Computed mean nearest-neighbour distance, Fermi velocity and band gap of crystals of space group R-3m

This table holds mean nearest-neighbour distance, Fermi velocity and band gap of 6 crystals of space group R-3m. None of it is measured. I calculated everything with revTPSS in VASP.

| crystal | mean nearest-neighbour distance (Å) | mean Fermi velocity (×10⁵ m/s) | band gap (eV) |
|---|---|---|---|
| NiRh | 2.566 | 3.46 | 0.000 |
| NiCu | 2.465 | 3.54 | 0.000 |
| TlBi | 3.462 | 9.80 | 0.000 |
| Si3Ge | 2.473 | 8.49 | 0.000 |
| AlSb | 3.136 | 13.91 | 0.000 |
| RhRu | 2.671 | 6.18 | 0.000 |

Of all entries, TlBi has the largest mean nearest-neighbour distance (3.462 Å) and NiCu the smallest (2.465 Å). The Fermi velocity and the mean nearest-neighbour distance tend to rise together in this table. One exception: NiCu has a higher Fermi velocity than NiRh, 3.54 ×10⁵ m/s against 3.46 ×10⁵ m/s, but its mean nearest-neighbour distance is smaller, 2.465 Å against 2.566 Å.